The table lists the minimum direct gaps of 15 crystals of space group C2/m, calculated with PBEsol in ABINIT 10.8.3. The mean atomic mass is not a result of the calculations. It follows from the formula.

| crystal | minimum direct gap (eV) | mean atomic mass (u) |
|---|---|---|
| Sc2InN3 | 0.80 | 41.1 |
| BaSn2PbS4 | 0.85 | 88.8 |
| YGaInN3 | 0.90 | 52.6 |
| ScInN2 | 1.21 | 46.9 |
| Sc4InN5 | 1.32 | 36.5 |
| K2LaYTe4 | 1.43 | 102.1 |
| Al2Ga2SnO8 | 2.79 | 33.9 |
| Al2Ga2GeO8 | 3.08 | 30.3 |
| Li5NbO5 | 3.23 | 18.9 |
| Al2Ga2SiO8 | 3.38 | 26.9 |
| HfSi3O8 | 3.39 | 32.6 |
| AlGaO3 | 3.50 | 28.9 |
| LiNbO3 | 3.73 | 29.6 |
| Sc2O3 | 3.79 | 27.6 |
| BaSnP2O8 | 3.99 | 37.2 |

A higher mean atomic mass mostly goes with a smaller minimum direct gap. BaSnP2O8 has a higher mean atomic mass than Li5NbO5, 37.2 u against 18.9 u, but a larger minimum direct gap, 3.99 eV against 3.23 eV. This runs against the trend. K2LaYTe4 versus Sc2InN3 is a further counterexample: the mean atomic mass is higher for K2LaYTe4 (102.1 u against 41.1 u), whereas the minimum direct gap is larger for K2LaYTe4 (1.43 eV against 0.80 eV). BaSnP2O8 marks the upper end of the minimum direct gap range with 3.99 eV, and Sc2InN3 the lower end with 0.80 eV.